This table covers 6 films with (001) faces that contain iodine. For each of them it gives the ionisation energy, band gap, mean nearest-neighbour distance and electron affinity. The values come from PBE calculations run in GPAW 26.7.0.

```json
[
  {"crystal": "SrI2(001)", "crystal structure": "Pnma", "film": "8.5 Å", "ionisation energy (eV)": 6.34, "band gap (eV)": 2.3, "mean nearest-neighbour distance (Å)": 3.14, "electron affinity (eV)": 4.036},
  {"crystal": "KNa2I3(001)", "crystal structure": "–", "film": "11 Å, Na at the surface", "ionisation energy (eV)": 6.11, "band gap (eV)": 3.4, "mean nearest-neighbour distance (Å)": 3.33, "electron affinity (eV)": 2.758},
  {"crystal": "CsI3(001)", "crystal structure": "Pnma", "film": "10.5 Å", "ionisation energy (eV)": 6.04, "band gap (eV)": 1.9, "mean nearest-neighbour distance (Å)": 3.19, "electron affinity (eV)": 4.118},
  {"crystal": "NaI(001)", "crystal structure": "rock salt", "film": "12.8 Å", "ionisation energy (eV)": 6.02, "band gap (eV)": 3.7, "mean nearest-neighbour distance (Å)": 3.21, "electron affinity (eV)": 2.321},
  {"crystal": "TlI(001)", "crystal structure": "–", "film": "8 Å, Tl at the surface", "ionisation energy (eV)": 5.77, "band gap (eV)": 3.0, "mean nearest-neighbour distance (Å)": 3.22, "electron affinity (eV)": 2.768},
  {"crystal": "CsI(001)", "crystal structure": "–", "film": "8 Å, Cs at the surface", "ionisation energy (eV)": 5.45, "band gap (eV)": 4.0, "mean nearest-neighbour distance (Å)": 3.82, "electron affinity (eV)": 1.474}
]
```

Sorted by mean nearest-neighbour distance, the table starts with SrI2(001) at 3.14 Å. It ends with CsI(001) at 3.82 Å. The mean nearest-neighbour distance and the electron affinity tend to move in opposite directions. This holds for most entries. KNa2I3(001) and NaI(001) go against this tendency. KNa2I3(001) has the larger mean nearest-neighbour distance, 3.33 Å against 3.21 Å. Yet its electron affinity is larger, 2.758 eV against 2.321 eV. CsI3(001) and NaI(001) are close in mean nearest-neighbour distance, with 3.19 Å and 3.21 Å. They are far apart in electron affinity, with 4.118 eV and 2.321 eV.